Results for crystals of space group C2: minimum optical phonon frequency and formation energy

The following table covers 8 crystals of space group C2. It shows their calculated minimum optical phonon frequency and formation energy, obtained with PBE+D3(BJ) in VASP.

```
crystal   min. optical phonon at Γ (cm⁻¹)  formation energy (eV/atom)
SeS2                                   80                     -0.0459
NbIBrO                                 62                     -1.6324
LuYCl6                                 49                     -2.4089
AlPTe2S2                               48                     -0.2684
Hg3SeS2                                32                     -0.1935
TiCdCl6                                26                     -1.4439
KCuH2O2                               -84                     -0.9782
KLiH2O2                              -171                     -1.3853
```

Put the minimum optical phonon frequency column next to the formation energy column and no pattern appears. In this set there is no clear link between them. SeS2 has the highest minimum optical phonon frequency in the table, 80 cm⁻¹. At the other end, KLiH2O2 has the lowest minimum optical phonon frequency, -171 cm⁻¹. Look for negative numbers among the phonon frequencies. They stand for imaginary frequencies, which mean that this form of the structure is not stable.